# Elastic constant C33, density, transverse speed of sound and elastic constant C11 for a set of crystals of space group R3m that contain sulfur

Below are 13 crystals of space group R3m that contain sulfur. Their elastic constant C33, density, transverse speed of sound and elastic constant C11 come from PET-OMAD-S calculations run in UPET 0.3.1.

| crystal | C33 (GPa) | density (g/cm³) | transverse speed of sound (km/s) | C11 (GPa) |
|---|---|---|---|---|
| Zn2SeS | 125.9 | 4.8 | 2.515 | 118.10 |
| AlCdPS | 137.4 | 3.8 | 2.795 | 113.06 |
| MgZn4S5 | 131.8 | 3.7 | 2.762 | 112.69 |
| ZnIn4P4S | 120.9 | 4.6 | 2.562 | 111.68 |
| CdZnS2 | 121.6 | 4.6 | 2.277 | 100.20 |
| MgZn4Hg3S8 | 119.1 | 5.5 | 2.049 | 97.69 |
| ZnCd3SeS3 | 99.8 | 5.0 | 1.993 | 92.34 |
| CdHgS2 | 91.0 | 6.3 | 1.585 | 86.43 |
| MgCd3SeS3 | 88.8 | 4.5 | 1.888 | 82.50 |
| GeSnTeS | 45.1 | 5.8 | 2.022 | 82.17 |
| Sn4Se3S5 | 76.9 | 5.0 | 2.274 | 79.99 |
| Pb4TeSeS2 | 65.1 | 8.1 | 1.725 | 79.45 |
| Mg3Cd2Se2S3 | 81.5 | 3.7 | 2.014 | 75.56 |

The highest elastic constant C33 in the set belongs to AlCdPS at 137.4 GPa, the lowest to GeSnTeS at 45.1 GPa. The elastic constant C33 and the elastic constant C11 tend to go together. A higher elastic constant C33 usually comes with a higher elastic constant C11. This does not hold for Mg3Cd2Se2S3 against GeSnTeS. With 81.5 GPa its elastic constant C33 is higher than the 45.1 GPa of GeSnTeS, but its elastic constant C11 is lower: 75.56 GPa compared with 82.17 GPa. Split by whether they contain zinc, the crystals give mean elastic constants C33 of 119.8 GPa (the 6 that do) and 83.7 GPa (the rest).

Calculations of this kind do not show whether all of these crystals can be made. Some of them exist only on paper.